Here we compare 8 sheets that contain selenium by their interlayer binding energy, mean nearest-neighbour distance and layer spacing. All values come from calculations with LDA in SIESTA.

| crystal | form | binding energy of the two layers (J/m²) | mean nearest-neighbour distance (Å) | layer spacing (Å) |
|---|---|---|---|---|
| Cr2TeSe2 | turned 180°, Te over Se | 0.193 | 2.539 | 9.713 |
| Bi2TeSe2 | parallel, Se over Se | 0.128 | 2.936 | 10.691 |
| ZnSnSe2 | parallel, Se over a hollow | 0.259 | 2.559 | 7.747 |
| Ga2TeSe | parallel, Te over Ga | 0.183 | 2.490 | 8.050 |
| PtSe2 | turned 180°, Se over Se | 0.204 | 2.507 | 6.200 |
| ScBiTeSe2 | turned 180°, Te over Bi | 0.290 | 2.814 | 9.715 |
| MoSeS | turned 180°, S over a hollow | 0.270 | 2.435 | 6.236 |
| MoSe2 | turned 180°, Se over a hollow | 0.236 | 2.527 | 6.484 |

As a rule, the layer spacing is larger where the mean nearest-neighbour distance is larger. MoSe2 runs against this tendency: its mean nearest-neighbour distance is larger than that of Ga2TeSe (2.527 Å against 2.490 Å), yet its layer spacing is smaller (6.484 Å against 8.050 Å). Crystals that contain tellurium, 4 in this table, reach a mean layer spacing of 9.542 Å, while the others average 6.667 Å.